### Crystals of space group I-4 and their computed band gaps

For 8 crystals of space group I-4 I ran GLLB-SC calculations in GPAW. The table shows the resulting band gaps. Before these calculations, the geometries had already been relaxed with r2SCAN. I didn't compute the mean atomic mass. It is simply worked out from the formula.

| crystal | band gap (eV) | mean atomic mass (u) |
|---|---|---|
| ZnAlGaS4 | 4.831 | 41 |
| BeTeO4 | 5.619 | 33 |
| ZnIn2Se4 | 2.025 | 87 |
| In2CdSe4 | 1.996 | 94 |
| GeSnSe4 | 2.656 | 85 |
| In2CdS4 | 2.971 | 67 |
| SiSnSe4 | 2.938 | 77 |
| ZnGa2S4 | 3.992 | 48 |

Of all the entries, BeTeO4 comes out with the largest band gap (5.619 eV), while the smallest band gap belongs to In2CdSe4 (1.996 eV). Ranked by mean atomic mass, the crystals come out in precisely the reverse of their ranking by band gap.